The table lists volume per atom, formation energy, density and density of states near the Fermi level for 10 crystals that contain germanium, calculated with r2SCAN in the unnamed code.

| crystal | structure | volume per atom (Å³) | formation energy (eV/atom) | density (g/cm³) | DOS within 0.2 eV of the Fermi level (states/eV per atom) |
|---|---|---|---|---|---|
| LaCuAuGe2 | I-4m2 | 19.5 | −0.62 | 9.26 | 0.26 |
| HfTiSiGe | Cmm2 | 16.8 | −0.46 | 8.10 | 0.47 |
| SrZn2Ge2 | I4/mmm | 20.3 | −0.42 | 5.96 | 0.18 |
| ZrTi2WGe4 | I-4m2 | 17.8 | −0.25 | 7.69 | 0.55 |
| TiTa2NbGe4 | I-4m2 | 17.8 | −0.15 | 9.27 | 0.60 |
| Ni5Si3Ge2 | P4/mmm | 11.8 | −0.15 | 7.39 | 0.34 |
| TiWGe2 | P4mm | 15.5 | −0.14 | 10.08 | 0.48 |
| CoGe | C2/m | 13.0 | −0.06 | 8.43 | 0.49 |
| Cu2Ge | P-62m | 13.1 | 0.12 | 8.41 | 0.29 |
| TaGeC2 | R3m | 13.2 | 0.26 | 8.73 | 0.31 |

Crystals with a higher formation energy mostly have a smaller volume per atom, with some exceptions. Compare TaGeC2 and Ni5Si3Ge2. TaGeC2 has a higher formation energy (0.26 eV/atom vs −0.15 eV/atom), but its volume per atom is larger: 13.2 Å³ vs 11.8 Å³. Volume per atom is largest for SrZn2Ge2 (20.3 Å³) and smallest for Ni5Si3Ge2 (11.8 Å³).